### Calculated maximum zone-centre phonon frequency without LO shift and minimum direct gap for crystals of space group P4/nmm

Below you'll find maximum zone-centre phonon frequency without LO shift and minimum direct gap for 8 crystals of space group P4/nmm. These are calculated values. I used VASP with PBE. The mean atomic mass is not a result of the runs. It comes from the formula.

```
crystal,mean atomic mass (u),"max. phonon at Γ, no LO shift (cm⁻¹)",minimum direct gap (eV)
LiScCoH5,14.48,1799,0.197
SrHCl,41.36,929,4.038
LiBeAs,30.29,554,1.304
BaZnNF,58.93,401,1.554
KLiTe,57.88,321,2.436
BaCdBiF,119.43,199,0.187
BaBrCl,84.23,189,4.405
NaCuTe,71.38,154,0.608
```

For maximum zone-centre phonon frequency without LO shift, LiScCoH5 is at the top with 1799 cm⁻¹. NaCuTe is at the bottom with 154 cm⁻¹. Crystals with a higher mean atomic mass mostly have a lower maximum zone-centre phonon frequency without LO shift. It's a tendency, not a rule.

It doesn't hold for every pair. BaCdBiF has a mean atomic mass of 119.43 u and NaCuTe one of 71.38 u. Still, the maximum zone-centre phonon frequency without LO shift of BaCdBiF (199 cm⁻¹) is higher than that of NaCuTe (154 cm⁻¹). Of these crystals, 3 contain lithium. Their mean maximum zone-centre phonon frequency without LO shift is 891 cm⁻¹, against 374 cm⁻¹ for the rest.